Results for crystals that contain sodium: band gaps

Calculations with PBE in CP2K gave the band gaps of 7 crystals that contain sodium, which are listed in the table. Unlike the other columns, the mean atomic mass came from the formula rather than from the calculations.

```
crystal     structure  band gap (eV)  mean atomic mass (u)
NaLaW2O8          I-4           4.01                    55
NaLiO        P6_3/mmc           2.88                    15
Na2TaNbO6          Cm           2.27                    42
Na4NbSbAs4       I222           1.23                    61
NaLiTe2      P6_3/mmc           0.00                    71
NaLiMn2S4          Pm           0.00                    34
NaScPd6O8        Pm-3           0.00                    52
```

For the 4 entries that contain oxygen, the mean band gap came to 2.29 eV. For the others it came to 0.41 eV. Sorting by the band gap did not bring the mean atomic mass into any clear order here.